## A comparison of crystals that contain tin by minimum direct gaps

I used GPAW with PBEsol+D3 to calculate the minimum direct gaps for 15 crystals that contain tin. The table gives the values I obtained. All structures were taken from an earlier relaxation with r2SCAN+D3(BJ). The mean atomic mass follows from the formula of each crystal and was not obtained from the calculations.

\begin{tabular}{lrr}
\hline
crystal & mean atomic mass (u) & minimum direct gap (eV) \\
\hline
SnH9C3I (P2\_1/m) & 21 & 3.890 \\
MgSnO2 (P2\_1/m) & 44 & 2.317 \\
MgSnO2 (P4mm) & 44 & 1.960 \\
ZnSnO2 (P4mm) & 54 & 1.830 \\
SnS2 (CdI2 type) & 61 & 1.830 \\
SnO (Pmn2\_1) & 67 & 1.961 \\
Sn2SeS3 (Cm) & 69 & 1.216 \\
Sn3Se5S (Cm) & 87 & 0.742 \\
GeSn2Se6 (P-31m) & 87 & 0.697 \\
GeSn2Se6 (C2/m) & 87 & 0.324 \\
SnSe2 (Ibam) & 92 & 1.476 \\
ZnSnTeSe (P-6m2) & 98 & 0.431 \\
AlSnTe3 (P-31m) & 106 & 0.697 \\
SnPbAs2 (R3m) & 119 & 0.312 \\
SnPbI6 (R3) & 136 & 0.751 \\
\hline
\end{tabular}

I found the largest minimum direct gap for SnH9C3I, at 3.890 eV, while the smallest belongs to SnPbAs2, at 0.312 eV. The minimum direct gap and the mean atomic mass mostly move in opposite directions: when the minimum direct gap is larger, the mean atomic mass is usually lower. For SnPbI6 and GeSn2Se6 (C2/m), the relation is reversed. The minimum direct gap of SnPbI6 is larger (0.751 eV against 0.324 eV), but its mean atomic mass is higher (136 u against 87 u). I split the table into the 6 crystals that contain selenium and the rest. The first group has a mean minimum direct gap of 0.814 eV, the second one of 1.728 eV. The minimum direct gap is almost equal for Sn3Se5S (0.742 eV) and SnPbI6 (0.751 eV). Their mean atomic mass, however, differs clearly: 87 u for Sn3Se5S and 136 u for SnPbI6.